The minimum direct gaps of 15 crystals of space group Cm were computed with GLLB-SC in GPAW 26.7.0. The table collects the results. The crystal structures had been relaxed beforehand with PBE. Unlike the other columns, the mean atomic mass comes from the formula, not from the calculations.

| crystal | minimum direct gap (eV) | mean atomic mass (u) |
|---|---|---|
| MgCd2HgTe4 | 1.30 | 120.01 |
| ZnCd3Te4 | 1.30 | 114.13 |
| Mg2Hg2TeSe3 | 1.03 | 101.79 |
| Zn3CdHg2Se6 | 0.59 | 98.63 |
| ZnCd3Se4 | 1.43 | 89.81 |
| Zn6Se5S | 2.25 | 68.27 |
| ZnCd3S4 | 2.46 | 66.36 |
| Ta2O5 | 5.50 | 63.13 |
| Ga2AsP | 1.51 | 61.34 |
| Zr2HfTiO8 | 5.30 | 44.73 |
| ScAlGa2O6 | 5.09 | 30.74 |
| SiGeN2O | 5.59 | 28.95 |
| ScAl2GaN4 | 4.97 | 28.08 |
| Ga2B3P2N3 | 2.47 | 27.58 |
| Si7SnC8 | 2.91 | 25.71 |

Where the mean atomic mass is higher, the minimum direct gap is usually smaller. Compare Ta2O5 and Ga2B3P2N3. The mean atomic mass is 63.13 u for Ta2O5 and 27.58 u for Ga2B3P2N3. The minimum direct gap of Ta2O5, 5.50 eV, is nevertheless larger than that of Ga2B3P2N3, 2.47 eV.

Zr2HfTiO8 and Si7SnC8 likewise depart from the trend. Of the two, Zr2HfTiO8 has the higher mean atomic mass (44.73 u and 25.71 u). The minimum direct gap of Zr2HfTiO8 (5.30 eV) is nonetheless larger than that of Si7SnC8 (2.91 eV). Replacing one element by the next in its group lowers the minimum direct gap each time: ZnCd3S4 2.46 eV, ZnCd3Se4 1.43 eV, ZnCd3Te4 1.30 eV. The minimum direct gap is largest for SiGeN2O and smallest for Zn3CdHg2Se6. With almost equal mean atomic masses (28.08 u and 27.58 u), ScAl2GaN4 and Ga2B3P2N3 still differ in minimum direct gap: 4.97 eV against 2.47 eV.